### Table of elastic constant C12 and lattice parameter c for crystals of the CdI2 type

The table lists elastic constant C12 and lattice parameter c for 6 crystals of the CdI2 type, calculated at the PBEsol level with SIESTA 5.4.2.

| crystal | C12 (GPa) | c (Å) |
|---|---|---|
| BaPb2 | 25.5 | 5.228 |
| Al2In | 49.3 | 7.431 |
| Al2Cd | 62.8 | 7.311 |
| Li2F | 20.1 | 5.034 |
| SrPb2 | 27.1 | 5.047 |
| NaGe2 | 24.8 | 4.978 |

- The lattice parameter c ranges from 4.978 Å for NaGe2 to 7.431 Å for Al2In.
- In general, the elastic constant C12 is higher where the lattice parameter c is larger.
- Compare BaPb2 with SrPb2: the lattice parameter c is 5.228 Å against 5.047 Å, while the elastic constant C12 is 25.5 GPa against 27.1 GPa, so the elastic constant C12 of BaPb2 is lower despite its larger lattice parameter c.